### The maximum atomic spin moment, density of states near the Fermi level and degree of spin polarisation near the Fermi level of crystals that contain tin

What follows is a table of 10 crystals that contain tin. The maximum atomic spin moment, density of states near the Fermi level and degree of spin polarisation near the Fermi level given for each were calculated in Quantum ESPRESSO 7.5 with PBEsol.

```
crystal	structure	max. spin moment of an atom (μB)	DOS within 0.2 eV of the Fermi level (states/eV per atom)	degree of spin polarisation (%)
TiSn	P6_3mc	0.83	1.0	0.1
CoAg2Sn	F-43m	1.01	0.7	44.6
ZnCo2Sn	P4/mmm	0.18	0.7	10.8
FeCo2Sn3	Cmmm	1.51	1.1	58.5
FeRu2Sn	Heusler	3.15	0.6	57.5
VRh2Sn	I4/mmm	1.04	0.8	70.4
MnNiRhSn	F-43m	3.58	0.7	31.7
SrRu2SnO6	Fm-3m	0.81	0.5	9.8
CoNiSn	P3m1	0.71	0.9	24.3
BaFeSn2O6	P4/mmm	3.64	0.4	99.3
```

The degree of spin polarisation near the Fermi level spans a range from 0.1 % for TiSn up to 99.3 % for BaFeSn2O6. Crystals with a higher degree of spin polarisation near the Fermi level tend to have a larger maximum atomic spin moment as well, though the rule is not without exceptions. Exceptions exist, and VRh2Sn and MnNiRhSn provide one. Although VRh2Sn has the higher degree of spin polarisation near the Fermi level of the two, 70.4 % against 31.7 %, its maximum atomic spin moment of 1.04 μB is smaller than that of MnNiRhSn, 3.58 μB. It is useful to split the table. The 3 crystals that contain iron average 71.8 % in degree of spin polarisation near the Fermi level, while the others average 27.4 %. In degree of spin polarisation near the Fermi level, FeCo2Sn3 and FeRu2Sn are almost alike, at 58.5 % and 57.5 %. In maximum atomic spin moment they are not: FeCo2Sn3 has 1.51 μB, FeRu2Sn has 3.15 μB.